For this report I calculated the maximum atomic spin moment and maximum gap near the Fermi level of 9 point defects in crystals that contain oxygen, using optB88-vdW in VASP 6.6.1, and the results are gathered in the table below. The geometries come from an earlier relaxation with PBE.

```
crystal     crystal structure                                             defect  max. spin moment of an atom (μB)  max. gap near the Fermi level (eV)
YAlO3                     R32                        Y vacancy, cell of 39 atoms                              0.35                                 4.1
LaYAl2O6                  R32                         Sn-doped, cell of 40 atoms                              0.32                                 3.1
ZrO2                   P2_1/c                         Nb-doped, cell of 24 atoms                              0.71                                 3.0
SrZrO3       cubic perovskite                                            4.17% N                              0.40                                 2.8
BaSrTi2O6                 R3m         Ti vacancy (site 1 of 2), cell of 29 atoms                              0.74                                 1.8
LiPbIO                   C2/m                   I interstitial, cell of 25 atoms                              0.24                                 1.8
AlGaIn2O6               P-6m2                       In vacancy, cell of 39 atoms                              0.31                                 1.6
GeSnO4                 Pmn2_1                       Ge vacancy, cell of 23 atoms                              0.60                                 1.0
Zn2In2CdO6                R3m  Zn-on-In antisite (5-fold site), cell of 44 atoms                              0.39                                 0.4
```

Looking at the maximum atomic spin moment, the two ends of the range are the Ti vacancy in BaSrTi2O6 at 0.74 μB and the I interstitial in LiPbIO at 0.24 μB. In this table there is no clear relationship between the maximum atomic spin moment and the maximum gap near the Fermi level. Averaged over the 3 crystals that contain aluminium, the maximum atomic spin moment is 0.33 μB, compared with 0.51 μB for the rest.